Calculated values of the electron affinity, band gap and mean nearest-neighbour distance follow for 7 single layers. The method is PBE, and the program is SIESTA.

| crystal | electron affinity (eV) | band gap (eV) | mean nearest-neighbour distance (Å) |
|---|---|---|---|
| ZrPtSn2S8 | 5.4 | 1.1 | 2.4935 |
| MgZnCl4 | 3.3 | 4.8 | 2.5175 |
| CaZnCl4 | 3.8 | 4.3 | 2.5638 |
| MgCdCl4 | 3.8 | 4.3 | 2.5783 |
| MgHgCl4 | 4.8 | 2.9 | 2.5916 |
| ScBiSb2Te4Se2 | 4.3 | 1.0 | 2.9556 |
| PbBr2 | 4.1 | 2.8 | 3.0928 |

- In the table, ZrPtSn2S8 has the largest electron affinity, at 5.4 eV, and MgZnCl4 has the smallest electron affinity, at 3.3 eV.
- In most cases, a crystal whose electron affinity is larger has a smaller band gap.
- ZrPtSn2S8 and ScBiSb2Te4Se2 run against this tendency. ZrPtSn2S8 has the larger electron affinity, 5.4 eV against 4.3 eV, but its band gap, 1.1 eV, is larger than the 1.0 eV of ScBiSb2Te4Se2.
- Mean electron affinity: 3.9 eV for the 4 crystals that contain chlorine, 4.6 eV for the rest.